The table gives mean nearest-neighbour distance and lattice parameter c for 10 crystals of space group P-42_1m, calculated with PBE in SIESTA 5.4.2.

```
crystal  mean nearest-neighbour distance (Å)  c (Å)
HfSiO4                                 1.855   6.03
HfTiO4                                 1.985   6.22
ZrHfO4                                 2.102   6.51
RuWO4                                  1.953   5.78
NbWO4                                  2.012   5.72
WMoO4                                  1.995   5.56
HfSnO4                                 2.101   6.56
SnSiO4                                 1.857   6.04
TiVO4                                  1.910   5.85
TaWO4                                  2.010   5.71
```

At the top of the range in lattice parameter c stands HfSnO4, with 6.56 Å. At the bottom stands WMoO4, with 5.56 Å. No clear pattern links the mean nearest-neighbour distance to the lattice parameter c among these crystals.